Here are the formation energy and lattice parameter a for 11 crystals of space group I4/mcm that contain boron. All values were calculated with PBEsol, using Quantum ESPRESSO 7.5.

```
crystal,formation energy (eV/atom),a (Å)
V5SiB2,-0.74,5.72
Ta5SiB2,-0.72,6.19
Ta2B,-0.56,5.75
Mn2B,-0.50,5.01
Mo5SiB2,-0.46,6.00
Cr5SiB2,-0.43,5.54
Cr2B,-0.42,5.08
Fe2B,-0.38,4.99
Ni2B,-0.34,4.92
Co2B,-0.28,4.90
Pd2B,-0.14,5.36
```

Of all the crystals here, Pd2B has the highest formation energy (-0.14 eV/atom), while V5SiB2 has the lowest (-0.74 eV/atom). There is a general tendency for the formation energy to fall as the lattice parameter a rises, though not in every case. Pd2B and Fe2B go against this. The lattice parameter a of Pd2B is larger (5.36 Å against 4.99 Å), but its formation energy is higher than that of Fe2B (-0.14 eV/atom against -0.38 eV/atom). The same happens with Mo5SiB2 and V5SiB2. Although Mo5SiB2 has a larger lattice parameter a than V5SiB2 (6.00 Å versus 5.72 Å), it has a formation energy of -0.46 eV/atom, which is higher than the -0.74 eV/atom found for V5SiB2. The 4 crystals that contain silicon have a mean formation energy of -0.59 eV/atom, the others one of -0.37 eV/atom.